Table of densities of states near the Fermi level for crystals that contain tantalum

For 12 crystals that contain tantalum, I calculated the densities of states near the Fermi level with PBEsol as implemented in VASP. The results are collected in the following table. The column with the mean atomic mass is determined by the formula of each crystal rather than by the calculations.

| crystal | structure | mean atomic mass (u) | DOS within 0.2 eV of the Fermi level (states/eV per atom) |
|---|---|---|---|
| TaWMoSi6 | Cm | 69.9 | 0.25 |
| Ta2WMoN4 | P3m1 | 87.2 | 0.30 |
| ScTaO2 | Pnnm | 64.5 | 0.30 |
| TaNb3C4 | Pmmm | 63.5 | 0.34 |
| NaLaTaFeO6 | F-43m | 49.5 | 0.38 |
| TaNb3Se6 | Pm | 93.3 | 0.42 |
| TaGaAs | C2 | 108.5 | 0.43 |
| Hf2Ta3N5 | Amm2 | 97.0 | 0.46 |
| Ta2AlCu | Pmmm | 113.1 | 0.53 |
| TaCoSi2 | Pmmm | 74.0 | 0.66 |
| Ta3Ru2 | P4/mmm | 149.0 | 0.96 |
| Ta3Nb | P4/mmm | 158.9 | 1.37 |

Looking at the mean atomic masses and densities of states near the Fermi level together, a higher mean atomic mass is mostly accompanied by a higher density of states near the Fermi level. For TaWMoSi6 and NaLaTaFeO6, the trend is reversed: TaWMoSi6 has the higher mean atomic mass of the two (69.9 u and 49.5 u), but the density of states near the Fermi level of TaWMoSi6 (0.25 states/eV per atom) is lower than that of NaLaTaFeO6 (0.38 states/eV per atom). The density of states near the Fermi level ranges from 0.25 states/eV per atom for TaWMoSi6 to 1.37 states/eV per atom for Ta3Nb.